The work function, mean nearest-neighbour distance and surface energy of films that contain tantalum

This step of the workflow collects the work function, mean nearest-neighbour distance and surface energy of 11 films that contain tantalum, each calculated with PBEsol using GPAW.

| crystal | crystal structure | film | work function (eV) | mean nearest-neighbour distance (Å) | surface energy (J/m²) |
|---|---|---|---|---|---|
| TaRu3(111) | Cu3Au type | 8.9 Å | 4.840 | 2.62 | 2.63 |
| Ta2AlGa(110) | Pmmm | 9.3 Å | 4.819 | 2.76 | 1.87 |
| TaNbAs2(010) | Imm2 | 6.9 Å | 4.804 | 2.54 | 2.48 |
| Ta2AsP(010) | Imm2 | 10.2 Å | 4.741 | 2.51 | 2.84 |
| TaNb3AsP3(010) | Cm | 8.4 Å | 4.612 | 2.47 | 2.91 |
| TaNbAsP(010) | Cm | 5.1 Å | 4.595 | 2.47 | 2.75 |
| TaN(10-10) | P-62m | 16.5 Å | 4.445 | 2.08 | 2.97 |
| TiTaRu2(110) | P4/mmm | 4.3 Å | 4.397 | 2.55 | 2.47 |
| HfTa2Si6(001) | C222 | 6.6 Å | 4.183 | 2.58 | 2.60 |
| TaNb2N3(10-10) | R32 | 7.3 Å | 4.162 | 2.13 | 3.32 |
| TaAl2Pt(010) | Pmc2_1 | 5.7 Å | 4.024 | 2.60 | 2.45 |

The two ends of the mean nearest-neighbour distance column are Ta2AlGa(110), whose value of 2.76 Å is the largest, and TaN(10-10), whose value of 2.08 Å is the smallest. Across most of the table, the crystals with a higher surface energy are the ones with a smaller mean nearest-neighbour distance. One exception is TaRu3(111) compared with TiTaRu2(110): its surface energy is higher, 2.63 J/m² against 2.47 J/m², but its mean nearest-neighbour distance of 2.62 Å is larger than the 2.55 Å of TiTaRu2(110).